## The lattice parameter a, minimum optical phonon frequency and elastic constant C44 of crystals of space group I-4

Here we collect calculated values of the lattice parameter a, minimum optical phonon frequency and elastic constant C44 for 9 crystals of space group I-4. Every value comes from LDA calculations run in VASP.

| crystal | a (Å) | min. optical phonon at Γ (cm⁻¹) | C44 (GPa) |
|---|---|---|---|
| Al4Sb2AsP | 5.84 | 77.0 | 47.0 |
| Ga4Sb2AsP | 5.78 | 65.3 | 52.3 |
| YInAg2Se4 | 5.96 | 20.3 | 7.6 |
| BiPS4 | 6.31 | 42.0 | 12.4 |
| In4Sb2AsP | 6.20 | 44.9 | 33.9 |
| YInAg2S4 | 5.69 | 27.7 | 10.6 |
| TiSnS4 | 5.27 | 75.1 | 17.1 |
| InPS4 | 5.52 | 84.2 | 22.4 |
| Mg2SiSnN4 | 4.67 | 229.6 | 128.8 |

The elastic constant C44 and the minimum optical phonon frequency tend to rise together: a higher elastic constant C44 mostly goes with a higher minimum optical phonon frequency. One case running against this is Ga4Sb2AsP, whose elastic constant C44 (52.3 GPa) exceeds that of InPS4 (22.4 GPa) while its minimum optical phonon frequency (65.3 cm⁻¹) is lower than that of InPS4 (84.2 cm⁻¹). Of the crystals listed, Mg2SiSnN4 has the highest elastic constant C44 (128.8 GPa) and YInAg2Se4 the lowest (7.6 GPa). The mean elastic constant C44 is 15.6 GPa among the 4 crystals that contain sulfur and 53.9 GPa among those that do not. Down the group the elastic constant C44 does not move monotonically: Al4Sb2AsP 47.0 GPa, Ga4Sb2AsP 52.3 GPa, In4Sb2AsP 33.9 GPa. Calculations of this kind do not show whether all of these crystals can actually be made, and some of them exist only on paper.